Listed here are the shear modulus, bulk modulus and minimum optical phonon frequency of 17 crystals that contain germanium. Each value was computed with PBEsol in GPAW 26.7.0.

<table>
<tr><th>crystal</th><th>shear modulus (GPa)</th><th>bulk modulus (GPa)</th><th>min. optical phonon at Γ (cm⁻¹)</th></tr>
<tr><td>SrScGeH (P-6m2)</td><td>31</td><td>55</td><td>100</td></tr>
<tr><td>Ge7Sn (P-43m)</td><td>41</td><td>63</td><td>59</td></tr>
<tr><td>RuMoGe (P-6m2)</td><td>101</td><td>255</td><td>99</td></tr>
<tr><td>Si3GeC2 (P3m1)</td><td>54</td><td>131</td><td>84</td></tr>
<tr><td>MgGeN2 (P3m1)</td><td>71</td><td>140</td><td>153</td></tr>
<tr><td>NiIrGe2 (Pmc2_1)</td><td>75</td><td>175</td><td>92</td></tr>
<tr><td>Ge7C (P3m1)</td><td>48</td><td>80</td><td>48</td></tr>
<tr><td>TiNiGe (half-Heusler)</td><td>91</td><td>163</td><td>248</td></tr>
<tr><td>Si7GeC8 (F-43m)</td><td>179</td><td>218</td><td>200</td></tr>
<tr><td>SiGePb (C2/m)</td><td>29</td><td>55</td><td>33</td></tr>
<tr><td>SiGe2Pb (P-4m2)</td><td>30</td><td>57</td><td>48</td></tr>
<tr><td>Ge2SnS3 (P3m1)</td><td>31</td><td>52</td><td>50</td></tr>
<tr><td>Ge3C (P-6m2)</td><td>40</td><td>89</td><td>48</td></tr>
<tr><td>CoGe (P2_13)</td><td>88</td><td>188</td><td>144</td></tr>
<tr><td>NbRhGe (half-Heusler)</td><td>75</td><td>192</td><td>203</td></tr>
<tr><td>Ba3Ge2 (P4_32_12)</td><td>17</td><td>32</td><td>29</td></tr>
<tr><td>TiGeO3 (cubic perovskite)</td><td>88</td><td>198</td><td>−242</td></tr>
</table>

A higher bulk modulus goes with a higher shear modulus in most cases here. An exception is NbRhGe. It has a higher bulk modulus than TiNiGe (192 GPa and 163 GPa), yet a lower shear modulus (75 GPa and 91 GPa). The shear modulus ranges from 17 GPa for Ba3Ge2 to 179 GPa for Si7GeC8. Negative frequencies in the table stand for imaginary ones. An imaginary frequency means the structure is not stable in this form.